For 13 crystals of space group P3m1, the density and mean nearest-neighbour distance were calculated with PET-OMAD-S using UPET. The values are given below. Unlike the other columns, the mean atomic mass is taken from the formula rather than from the calculations.

| crystal | density (g/cm³) | mean nearest-neighbour distance (Å) | mean atomic mass (u) |
|---|---|---|---|
| Si4Sn5Pb7 | 6.7 | 2.7311 | 135 |
| ReMo | 15.5 | 2.7270 | 141 |
| Cd3Hg3SeS5 | 6.4 | 2.5407 | 98 |
| Zn2Cd2Te2SeS | 5.5 | 2.4947 | 90 |
| AlNiCu | 6.9 | 2.4547 | 50 |
| Zn6Te2SeS3 | 5.0 | 2.3891 | 69 |
| Zr3Hf2TiN6 | 9.4 | 2.2228 | 64 |
| HfNbWC3 | 12.2 | 2.2141 | 82 |
| TaMoCN | 12.0 | 2.1769 | 76 |
| YSc2Al3N6 | 4.7 | 2.1429 | 29 |
| Ga2In3SbN6 | 6.6 | 2.0610 | 57 |
| Al3GaP2N2 | 3.3 | 2.0308 | 30 |
| TiSiC2 | 3.6 | 1.9217 | 25 |

- In terms of mean nearest-neighbour distance, Si4Sn5Pb7 comes out on top with 2.7311 Å, and TiSiC2 at the bottom with 1.9217 Å.
- Mean atomic mass and mean nearest-neighbour distance follow each other loosely: the crystals with a higher mean atomic mass are mostly those with a larger mean nearest-neighbour distance.
- A counterexample is given by TaMoCN and AlNiCu. Although TaMoCN has the higher mean atomic mass (76 u against 50 u), a smaller mean nearest-neighbour distance is obtained for it (2.1769 Å against 2.4547 Å).
- The same is seen when HfNbWC3 is compared with Zn6Te2SeS3. Although the mean atomic mass of HfNbWC3 is higher (82 u vs. 69 u), the mean nearest-neighbour distance of HfNbWC3 is smaller, at 2.2141 Å compared with 2.3891 Å for Zn6Te2SeS3.